**Mean nearest-neighbour distance and density of crystals of space group Fd-3m that contain oxygen**

The table below lists the mean nearest-neighbour distance and density of 7 crystals of space group Fd-3m that contain oxygen, calculated with PET-OMAD-S in UPET. The mean atomic mass in the table is not a result of the calculations but follows directly from the formula.

```json
[
  {"crystal": "CsW2O6", "mean nearest-neighbour distance (Å)": 2.0774, "density (g/cm³)": 7.15, "mean atomic mass (u)": 66.29},
  {"crystal": "La2Hf2O7", "mean nearest-neighbour distance (Å)": 2.1381, "density (g/cm³)": 7.96, "mean atomic mass (u)": 67.89},
  {"crystal": "AgRuO3", "mean nearest-neighbour distance (Å)": 2.0269, "density (g/cm³)": 6.89, "mean atomic mass (u)": 51.39},
  {"crystal": "Ni3O4", "mean nearest-neighbour distance (Å)": 1.8884, "density (g/cm³)": 6.19, "mean atomic mass (u)": 34.30},
  {"crystal": "La2Zr2O7", "mean nearest-neighbour distance (Å)": 2.1583, "density (g/cm³)": 5.96, "mean atomic mass (u)": 52.02},
  {"crystal": "La2Ti2O7", "mean nearest-neighbour distance (Å)": 2.0446, "density (g/cm³)": 5.74, "mean atomic mass (u)": 44.14},
  {"crystal": "Pb2Sb2O7", "mean nearest-neighbour distance (Å)": 2.1133, "density (g/cm³)": 8.25, "mean atomic mass (u)": 69.99}
]
```

We can see a general tendency here: where the density is higher, the mean atomic mass is mostly higher as well. The tendency does not hold for AgRuO3 and La2Zr2O7. With a higher density (6.89 g/cm³ against 5.96 g/cm³), AgRuO3 still has a lower mean atomic mass (51.39 u against 52.02 u).

Here La2Zr2O7 is less dense than AgRuO3 in spite of its heavier atoms. The explanation is the volume per atom, 14.49 Å³ for La2Zr2O7 against 12.38 Å³ for AgRuO3, since density is the mean atomic mass divided by this volume. In the series La2Ti2O7 5.74 g/cm³, La2Zr2O7 5.96 g/cm³, La2Hf2O7 7.96 g/cm³, only one element changes, moving down a group of the periodic table, and the density rises at every step.